### Crystals of space group P3m1 that contain phosphorus, calculated lattice parameter a and minimum optical phonon frequency

For 13 crystals of space group P3m1 that contain phosphorus, the lattice parameter a and minimum optical phonon frequency below were calculated with PET-OMAD-S using UPET. Mean atomic masses follow from the formulas, not from the calculations.

| crystal | mean atomic mass (u) | a (Å) | min. optical phonon at Γ (cm⁻¹) |
|---|---|---|---|
| AlWPC | 63 | 3.560 | 123 |
| AlB3P4 | 23 | 3.292 | 98 |
| AlB2AsP2 | 31 | 3.448 | 96 |
| Al2BP3 | 26 | 3.612 | 90 |
| ScInPN | 51 | 3.778 | 87 |
| TaWPC | 102 | 3.432 | 77 |
| Ga2BP3 | 41 | 3.619 | 74 |
| AlInAsP | 62 | 4.064 | 62 |
| Nb6WP5C2 | 66 | 3.164 | 62 |
| Al2InBP4 | 38 | 3.748 | 49 |
| AlSbAsP | 64 | 3.864 | 49 |
| In2BP3 | 56 | 3.825 | 44 |
| Ga2In2Sb3P | 96 | 4.331 | 32 |

Lattice parameter a and minimum optical phonon frequency tend to run opposite ways: a larger lattice parameter a mostly means a lower minimum optical phonon frequency. Al2BP3 is an exception: its lattice parameter a is larger than that of Nb6WP5C2 (3.612 Å against 3.164 Å), yet its minimum optical phonon frequency is higher (90 cm⁻¹ against 62 cm⁻¹).